Notes on crystals of three elements: bulk modulus, elastic constant C33 and density

The following 14 crystals of three elements were calculated with MACE-MPA-0+D3(BJ). The program was MACE 0.3.16. The table shows their bulk modulus, elastic constant C33 and density.

```
crystal             bulk modulus (GPa)  C33 (GPa)  density (g/cm³)
SrLi4N2 (I4_1/amd)                  61     128.36            2.577
Li2ReCl6 (R-3)                      16      20.30            3.449
TiSiC2 (P6_3mc)                    179     244.20            3.595
Al3Ga5Se8 (P3m1)                    37      51.12            4.452
NbAlC2 (P6_3mc)                    136     192.44            4.560
In2SeS (R3m)                        27      31.93            4.924
ZnSn7O8 (I4mm)                      56      56.93            6.005
Ba3SnO5 (I4/mcm)                    66     118.61            6.012
InGeTe3 (R-3)                       29      33.03            6.223
ZrHfO4 (I-4m2)                     163     202.38            6.402
BiAsTe2 (P3m1)                      47      58.38            7.526
Bi4Sb2Se3 (P-3m1)                   41      41.59            8.184
LuGaO3 (R3c)                       159     186.75            8.577
LiAuO (I4/mmm)                      80     110.34            9.271
```

On the whole, the bulk modulus is higher where the elastic constant C33 is higher. This is a tendency, not a law. Compare SrLi4N2 and LiAuO. The elastic constant C33 of SrLi4N2 is higher, at 128.36 GPa against 110.34 GPa. Yet its bulk modulus is lower: 61 GPa against 80 GPa. The mean elastic constant C33 is 41.55 GPa among the 3 crystals that contain selenium. It is 122.88 GPa among all other entries.